We calculated the mean nearest-neighbour distance and energy above the bulk of 7 single layers that contain arsenic with SevenNet-0+D3(BJ), using SevenNet, and the results are collected in the table.

| crystal | mean nearest-neighbour distance (Å) | energy above the bulk (J/m²) |
|---|---|---|
| SbAsI6 | 2.91 | 0.215 |
| LuTlAsCl | 2.83 | 0.286 |
| GeAsSe | 2.41 | 0.350 |
| SiPbAs2 | 2.45 | 0.359 |
| Si3Ge3As2P4 | 2.32 | 0.398 |
| As2S3 | 2.30 | 0.412 |
| SbAsO4 | 1.77 | 0.474 |

If we compare the energy above the bulk with the mean nearest-neighbour distance, the one generally rises as the other falls, though not in every case. The tendency does not always hold. For SiPbAs2 the energy above the bulk is 0.359 J/m², for GeAsSe it is 0.350 J/m². The mean nearest-neighbour distance of SiPbAs2 is 2.45 Å, which is larger than the 2.41 Å of GeAsSe. The energy above the bulk spans from 0.215 J/m² for SbAsI6 up to 0.474 J/m² for SbAsO4.